# Band gaps of crystals of space group P2_1/c

For 7 crystals of space group P2_1/c, the band gaps were calculated with AM05. The calculations were done in VASP. The table shows the results. Before these calculations, all structures were relaxed with r2SCAN. The mean atomic mass is not a calculated result. It follows directly from the chemical formula.

| crystal | band gap (eV) | mean atomic mass (u) |
|---|---|---|
| TaPO | 0.0 | 75.97 |
| TaIrO4 | 0.2 | 72.86 |
| LaTaO4 | 2.7 | 63.98 |
| WO3 | 1.6 | 57.96 |
| YTaO4 | 2.7 | 55.64 |
| ScTaO4 | 2.6 | 48.32 |
| ZrO2 | 3.6 | 41.07 |

The columns for band gap and mean atomic mass show a trend. The mean atomic mass mostly decreases as the band gap increases. One exception can be seen when LaTaO4 is compared with ScTaO4. LaTaO4 has the larger band gap, 2.7 eV against 2.6 eV. But its mean atomic mass is higher, 63.98 u against 48.32 u.